Crystals of two elements and their calculated maximum atomic spin moments

The following table reports calculated values of the maximum atomic spin moments for 6 crystals of two elements, obtained at the PBE0 level in the unnamed plane-wave code. Before these calculations, all structures were relaxed using PBE. Mean atomic masses are included for reference and follow from the formulas rather than from any calculation.

| crystal | mean atomic mass (u) | max. spin moment of an atom (μB) |
|---|---|---|
| FeF2 (rutile) | 31.3 | 3.5 |
| MnS (R-3m) | 43.5 | 4.4 |
| MnSe (NiAs type) | 67.0 | 4.4 |
| MnSe (rock salt) | 67.0 | 4.5 |
| Gd2O3 (Ia-3) | 72.5 | 6.9 |
| MnTe (R-3m) | 91.3 | 4.5 |

The largest maximum atomic spin moment in the set belongs to Gd2O3 (6.9 μB), and the smallest to FeF2 (3.5 μB). On the whole, the mean atomic mass and the maximum atomic spin moment rise together: where the mean atomic mass is higher, the maximum atomic spin moment is usually larger too. One pair that goes against it is MnTe and Gd2O3. Although MnTe has the higher mean atomic mass, 91.3 u compared with 72.5 u, its maximum atomic spin moment of 4.5 μB is smaller than the 6.9 μB of Gd2O3.